**Mean nearest-neighbour distance, formation energy and transverse speed of sound computed for crystals of two elements**

This file covers 16 crystals of two elements. Their mean nearest-neighbour distance, formation energy and transverse speed of sound are results of calculations with PBE in CP2K 2026.2, not measured values.

```json
[
  {"crystal": "MoSi2", "structure": "P6_222", "mean nearest-neighbour distance (Å)": 2.5685, "formation energy (eV/atom)": -0.444, "transverse speed of sound (km/s)": 4.928},
  {"crystal": "AlP", "structure": "zinc blende", "mean nearest-neighbour distance (Å)": 2.3853, "formation energy (eV/atom)": -0.682, "transverse speed of sound (km/s)": 4.529},
  {"crystal": "NbP4", "structure": "P4/mmm", "mean nearest-neighbour distance (Å)": 2.3090, "formation energy (eV/atom)": -0.275, "transverse speed of sound (km/s)": 4.146},
  {"crystal": "YAl2", "structure": "cubic Laves", "mean nearest-neighbour distance (Å)": 2.9424, "formation energy (eV/atom)": -0.546, "transverse speed of sound (km/s)": 3.988},
  {"crystal": "PtRu5", "structure": "P-6m2", "mean nearest-neighbour distance (Å)": 2.6450, "formation energy (eV/atom)": 0.006, "transverse speed of sound (km/s)": 3.370},
  {"crystal": "HfO2", "structure": "P4_2/mnm", "mean nearest-neighbour distance (Å)": 2.0859, "formation energy (eV/atom)": -3.596, "transverse speed of sound (km/s)": 3.357},
  {"crystal": "HfC", "structure": "NiAs type", "mean nearest-neighbour distance (Å)": 2.3571, "formation energy (eV/atom)": -0.533, "transverse speed of sound (km/s)": 3.356},
  {"crystal": "NaCl", "structure": "rock salt", "mean nearest-neighbour distance (Å)": 2.8628, "formation energy (eV/atom)": -1.897, "transverse speed of sound (km/s)": 2.688},
  {"crystal": "AlIr", "structure": "CsCl type", "mean nearest-neighbour distance (Å)": 2.6103, "formation energy (eV/atom)": -0.906, "transverse speed of sound (km/s)": 2.650},
  {"crystal": "LaS", "structure": "rock salt", "mean nearest-neighbour distance (Å)": 2.9471, "formation energy (eV/atom)": -2.162, "transverse speed of sound (km/s)": 2.586},
  {"crystal": "CdS", "structure": "rock salt", "mean nearest-neighbour distance (Å)": 2.7575, "formation energy (eV/atom)": -0.510, "transverse speed of sound (km/s)": 2.451},
  {"crystal": "GaPt3", "structure": "Cu3Au type", "mean nearest-neighbour distance (Å)": 2.7880, "formation energy (eV/atom)": -0.433, "transverse speed of sound (km/s)": 2.186},
  {"crystal": "LuGa3", "structure": "Cu3Au type", "mean nearest-neighbour distance (Å)": 2.9860, "formation energy (eV/atom)": -0.476, "transverse speed of sound (km/s)": 2.065},
  {"crystal": "CdPt3", "structure": "Cu3Au type", "mean nearest-neighbour distance (Å)": 2.8605, "formation energy (eV/atom)": -0.129, "transverse speed of sound (km/s)": 1.788},
  {"crystal": "MoPb2", "structure": "P6_222", "mean nearest-neighbour distance (Å)": 2.9935, "formation energy (eV/atom)": 0.751, "transverse speed of sound (km/s)": 1.715},
  {"crystal": "LaPb3", "structure": "Cu3Au type", "mean nearest-neighbour distance (Å)": 3.5304, "formation energy (eV/atom)": -0.446, "transverse speed of sound (km/s)": 1.365}
]
```

Crystals with a higher transverse speed of sound tend to have a smaller mean nearest-neighbour distance, although the relation is not strict. The tendency does not hold for YAl2 and AlIr. Although the transverse speed of sound of YAl2 is higher (3.988 km/s compared with 2.650 km/s), its mean nearest-neighbour distance, 2.9424 Å, is larger than that of AlIr, 2.6103 Å. Separating the 3 crystals that contain aluminium from the others gives mean values of the transverse speed of sound of 3.722 km/s and 2.769 km/s, respectively. Within the table, the transverse speed of sound is highest for MoSi2, at 4.928 km/s, and lowest for LaPb3, at 1.365 km/s.